Below are the substitution energy and density of states near the Fermi level of 6 point defects in crystals that contain boron, all calculated with PBEsol using CP2K.

```
crystal  crystal structure                                                              defect  substitution energy (eV)  DOS within 0.4 eV of the Fermi level (states/eV per atom)
HfB2                P6/mmm                                          Ga-doped, cell of 24 atoms                      3.28                                                      0.104
W2B                 I4/mcm                                          Ga-doped, cell of 24 atoms                      2.52                                                      0.549
WB4                   Immm  C-doped, +1.5% biaxial strain in the (001) plane, cell of 40 atoms                      2.01                                                      0.117
AlMoB                 Cmcm                                          Zn-doped, cell of 30 atoms                      0.38                                                      0.219
AlBSb2                 R3m                                          Ga-doped, cell of 28 atoms                     -0.14                                                      0.091
OsB2                  Pmmn                                          Mn-doped, cell of 24 atoms                     -0.82                                                      0.233
```

Of the crystals in the table, Ga-doped W2B has the highest density of states near the Fermi level, at 0.549 states/eV per atom, and Ga-doped AlBSb2 has the lowest density of states near the Fermi level, at 0.091 states/eV per atom. Knowing the substitution energy of a crystal in this set says little about its density of states near the Fermi level.

The defects are neutral, and their energies are for atoms exchanged with the pure elements.